## Crystals of three elements: volume per atom and bulk modulus

Each row gives one of 7 crystals of three elements, with the volume per atom and bulk modulus calculated with PBE in GPAW.

```json
[
  {"crystal": "TaWC2", "structure": "P4/mmm", "volume per atom (Å³)": 10.8, "bulk modulus (GPa)": 344},
  {"crystal": "MnAs2O6", "structure": "P-31m", "volume per atom (Å³)": 10.9, "bulk modulus (GPa)": 137},
  {"crystal": "InAlN2", "structure": "P3m1", "volume per atom (Å³)": 13.2, "bulk modulus (GPa)": 152},
  {"crystal": "WMo2Si6", "structure": "C222", "volume per atom (Å³)": 13.6, "bulk modulus (GPa)": 211},
  {"crystal": "Nb6AuPt", "structure": "Pm-3", "volume per atom (Å³)": 17.6, "bulk modulus (GPa)": 195},
  {"crystal": "PbSnS2", "structure": "P4/mmm", "volume per atom (Å³)": 26.0, "bulk modulus (GPa)": 54},
  {"crystal": "Zn2TeSe", "structure": "P-4m2", "volume per atom (Å³)": 26.4, "bulk modulus (GPa)": 50}
]
```

The volume per atom mostly falls as the bulk modulus rises across the table. One exception is WMo2Si6. It has a higher bulk modulus than MnAs2O6, 211 GPa against 137 GPa, but a larger volume per atom, 13.6 Å³ against 10.9 Å³. Of the crystals listed, Zn2TeSe has the largest volume per atom, at 26.4 Å³, and TaWC2 the smallest, at 10.8 Å³.